The change in volume per atom and distance to the site's neighbours of some point defects in crystals that contain gallium

This table covers 13 point defects in crystals that contain gallium. For each one it gives the change in volume per atom and distance to the site's neighbours. We calculated these with MACE-MPA-0, using MACE.

| crystal | crystal structure | defect | change in volume (%) | mean distance to neighbours (Å) |
|---|---|---|---|---|
| AlGa2N3 | R3 | Cd-doped, cell of 24 atoms | 3.9 | 2.208 |
| GaIn3As4 | P-43m | Pb-doped, cell of 32 atoms | 2.5 | 2.781 |
| AlGaB4N6 | P3m1 | 6.25% Si | 2.2 | 1.755 |
| AlGaIn2O6 | P-6m2 | Pb-doped, cell of 30 atoms | 1.7 | 2.300 |
| Ga6PN5 | P3m1 | O-doped, cell of 36 atoms | 1.3 | 2.091 |
| AlGaIn2N4 | I-4 | 25% Cd | 1.1 | 2.243 |
| Al3GaAsP3 | Cm | Mg-doped, −1% biaxial strain in the (001) plane, cell of 32 atoms | 0.9 | 2.505 |
| Ga3AlAs4 | P3m1 | Sn-doped, cell of 32 atoms | 0.9 | 2.633 |
| Al2GaIn3N6 | P3m1 | C-doped, cell of 36 atoms | 0.7 | 2.078 |
| Ga4As3P | R3m | 6.25% Zn | 0.2 | 2.444 |
| AlGaAg2O4 | P-3m1 | Ge-doped, cell of 32 atoms | -0.3 | 1.946 |
| GaCo3 | P6_3/mmc | Li-doped, cell of 24 atoms | -0.3 | 2.520 |
| Ga3Ir | P4_2/mnm | 25% Mn | -1.8 | 2.440 |

The largest change in volume per atom belongs to Cd-doped AlGa2N3, with 3.9 %. The smallest change in volume per atom belongs to Ga3Ir with 25% Mn, with -1.8 %. In this table, the distance to the site's neighbours and the change in volume per atom do not seem to be related. Compare Cd-doped AlGa2N3 and AlGaIn2N4 with 25% Cd. Their distance to the site's neighbours is nearly equal, at 2.208 Å and 2.243 Å. Their change in volume per atom differs clearly, at 3.9 % and 1.1 %.